Results for crystals that contain copper: longitudinal speed of sound and Poisson's ratio

The table below lists the longitudinal speed of sound and Poisson's ratio of 16 crystals that contain copper, all calculated with PET-OMat-S in UPET.

```
crystal,structure,longitudinal speed of sound (km/s),Poisson's ratio
Cu3Ru,C2/m,5.10,0.34
InCu6Bi,Pmm2,3.74,0.34
NiCu2,fluorite,4.39,0.42
Ti2Al2Cu3Ag,Pm,5.22,0.35
Ac4CuHgGe2,R-3m,2.78,0.35
Cr3CuN,Pm-3m,6.59,0.30
HfTiCuP3,Pmm2,4.79,0.40
MnInNiCu,P4/mmm,4.29,0.39
Cu4Pd,I4/m,4.72,0.36
BeCu2GeTe2Se2,C2,4.11,0.29
MgCdCuO3,Cmcm,5.33,0.35
HfCuSn,P-62m,4.07,0.31
CdCu3O4,Cm,4.71,0.43
CuO,wurtzite,5.32,0.43
Zn2NiCuS8,P-1,5.33,0.30
Co3Cu,P-3m1,5.44,0.30
```

The longitudinal speed of sound hardly differs between MgCdCuO3 (5.33 km/s) and CuO (5.32 km/s). The Poisson's ratio does, though: 0.35 for MgCdCuO3, 0.43 for CuO. Sorting by longitudinal speed of sound does not bring the Poisson's ratio into any recognisable order.